# Table of gap between filled and empty levels and maximum atomic spin moment for nitrogen-doped crystals

For 15 nitrogen-doped crystals, the gap between filled and empty levels and maximum atomic spin moment were calculated with HSE06@PBE in GPAW and are given below. Before these calculations, all structures were relaxed with PBEsol.

```
crystal   crystal structure                                                                defect  gap between filled and empty levels (eV)  max. spin moment of an atom (μB)
Al4SnO8                C2/m                                             N-doped, cell of 39 atoms                                     1.970                              0.22
MgZn3O4                  Cm  N-doped, −2.4% biaxial strain in the (11-20) plane, cell of 32 atoms                                     1.292                              0.23
Al2O3                   R3m                                             N-doped, cell of 35 atoms                                     2.208                              0.24
TaNbO5               Pmc2_1                                             N-doped, cell of 28 atoms                                     2.162                              0.25
LiTaO3                 Cmcm                                             N-doped, cell of 30 atoms                                     2.333                              0.26
Nb2O5                  C2/c                                             N-doped, cell of 28 atoms                                     2.483                              0.26
Al3GaO6                  R3                                             N-doped, cell of 40 atoms                                     2.717                              0.27
HfSi3O8                  C2                                             N-doped, cell of 24 atoms                                     2.534                              0.27
SiO2                     C2                                             N-doped, cell of 24 atoms                                     2.996                              0.28
SiGeO4                 Cmmm                                             N-doped, cell of 24 atoms                                     2.514                              0.28
MgCO3                  R-3c                                             N-doped, cell of 30 atoms                                     3.097                              0.29
SnSiO4               C222_1                                             N-doped, cell of 24 atoms                                     3.121                              0.30
Cs2O                   Pnnm                                             N-doped, cell of 24 atoms                                     1.710                              0.30
SnO2                 rutile      N-doped, +2% biaxial strain in the (001) plane, cell of 24 atoms                                     2.657                              0.31
RbNaH2O2                 Pm                                             N-doped, cell of 36 atoms                                     2.922                              0.31
```

The maximum atomic spin moment follows the gap between filled and empty levels in most cases: a larger gap between filled and empty levels, a larger maximum atomic spin moment. N-doped Nb2O5 has a larger gap between filled and empty levels than N-doped Cs2O, 2.483 eV against 1.710 eV, but a smaller maximum atomic spin moment, 0.26 μB against 0.30 μB. This runs against the trend. N-doped MgCO3 and N-doped SnO2 also depart from the trend. The gap between filled and empty levels of N-doped MgCO3 is larger, 3.097 eV compared with 2.657 eV, but its maximum atomic spin moment of 0.29 μB is smaller than the 0.31 μB of N-doped SnO2.